For 8 point defects in crystals that contain titanium we calculated the change in volume per atom, gap between filled and empty levels and distance to the site's neighbours with r2SCAN in the unnamed code, and the results are in the table below.

| crystal | crystal structure | defect | change in volume (%) | gap between filled and empty levels (eV) | mean distance to neighbours (Å) |
|---|---|---|---|---|---|
| BaTiO3 | P4mm | 12.5% Sr | −1.05 | 2.24 | 2.80 |
| TiS2 | I4_1/amd | Nb-doped, cell of 24 atoms | 0.44 | 0.00 | 2.46 |
| Ti4Bi2O11 | C2/m | As-doped, cell of 51 atoms | 0.24 | 2.64 | 2.26 |
| MgTi2O5 | Cmcm | Ag-doped, cell of 48 atoms | 1.60 | 0.85 | 2.23 |
| TiO2 | P4_2/mnm | F-doped, cell of 24 atoms | 1.20 | 0.00 | 2.14 |
| Ti4AlN3 | P6_3/mmc | 4.17% C | 0.10 | 0.00 | 2.12 |
| Zr2HfTiO8 | I-42m | F-doped, cell of 24 atoms | 0.52 | 0.37 | 2.03 |
| La2Ti2O7 | Cmc2_1 | V-doped, cell of 44 atoms | −0.24 | 1.15 | 1.91 |

BaTiO3 with 12.5% Sr comes out with the largest distance to the site's neighbours, at 2.80 Å, while V-doped La2Ti2O7 has the smallest distance to the site's neighbours, at 1.91 Å. The distance to the site's neighbours and the gap between filled and empty levels show no obvious trend against each other in this set. For As-doped Ti4Bi2O11 and Ag-doped MgTi2O5 the distance to the site's neighbours is nearly the same (2.26 Å vs. 2.23 Å), but the gap between filled and empty levels differs noticeably (2.64 eV vs. 0.85 eV).